## Distance to the site's neighbours, substitution energy and change in volume per atom, computed for bismuth-doped crystals

Values of distance to the site's neighbours, substitution energy and change in volume per atom for 10 bismuth-doped crystals are given below. They were computed with GPAW 26.7.0 using PBEsol.

```
crystal      crystal structure                                                               defect  mean distance to neighbours (Å)  substitution energy (eV)  change in volume (%)
HfSnS4                    Imma                                           Bi-doped, cell of 24 atoms                           2.7105                     4.355                 2.315
Li2Mg3As2Se             P4/mmm                                           Bi-doped, cell of 32 atoms                           2.8042                     3.299                 2.796
Ge3Sn3N8                  R-3m                                           Bi-doped, cell of 28 atoms                           2.2515                     3.080                 2.487
Si2Ge3C                     Cm                                           Bi-doped, cell of 36 atoms                           2.2958                     1.682                 2.134
Si9Ge                      R3m                                           Bi-doped, cell of 40 atoms                           2.6229                     1.517                 1.327
Si5Ge3                    Pmm2  Bi-doped, +1.5% biaxial strain in the (001) plane, cell of 32 atoms                           2.6566                     1.390                 0.756
Si2Sn                    I-4m2                                           Bi-doped, cell of 30 atoms                           2.6770                     1.077                 0.735
Sn3TeSe2                 P-3m1                                           Bi-doped, cell of 24 atoms                           3.0834                     0.986                -0.193
NbGeSb                  P4/nmm                                           Bi-doped, cell of 24 atoms                           3.0628                     0.707                 0.830
Cs2SnI6                  Fm-3m                                           Bi-doped, cell of 36 atoms                           3.0523                     0.340                 0.576
```

The data show a general tendency for substitution energy to increase as change in volume per atom increases. The tendency does not hold for Bi-doped NbGeSb compared with Bi-doped Si2Sn. Although Bi-doped NbGeSb has the larger change in volume per atom (0.830 %, against 0.735 % for Bi-doped Si2Sn), its substitution energy of 0.707 eV is lower than the 1.077 eV of Bi-doped Si2Sn. Change in volume per atom: maximum 2.796 % for Bi-doped Li2Mg3As2Se, minimum -0.193 % for Bi-doped Sn3TeSe2. The defects are neutral. Their energies refer to atoms exchanged with the pure elements.